# Ionisation energy and minimum direct gap of sheets that contain zirconium: calculated values

We calculated the ionisation energy and minimum direct gap of 8 sheets that contain zirconium with optB86b-vdW, using VASP 6.6.1, and collected the results in the table below. The crystal structures had been relaxed with PBE+D3(BJ) before these calculations.

| crystal | form | ionisation energy (eV) | minimum direct gap (eV) |
|---|---|---|---|
| ZrSe3 | single layer | 5.342 | 0.5 |
| ZrHfSe2S2 | 2 layers | 5.828 | 0.4 |
| ZrSnS4 | single layer | 6.648 | 0.9 |
| ZrHf2S6 | single layer | 6.488 | 1.7 |
| Zr2HfS6 | 2 layers | 6.481 | 1.2 |
| ZrHfS4 | 2 layers | 6.475 | 1.0 |
| ZrS2 | 3 layers | 6.488 | 1.6 |
| Zr2Se3S | single layer | 5.793 | 0.5 |

A higher ionisation energy was, as a rule, accompanied by a larger minimum direct gap. The comparison of ZrSnS4 with Zr2HfS6 ran counter to this: an ionisation energy of 6.648 eV against 6.481 eV came with a minimum direct gap of 0.9 eV against 1.2 eV, so the minimum direct gap of ZrSnS4 was smaller. Grouping the crystals showed a mean minimum direct gap of 0.5 eV for the 3 that contain selenium, against 1.3 eV for all others.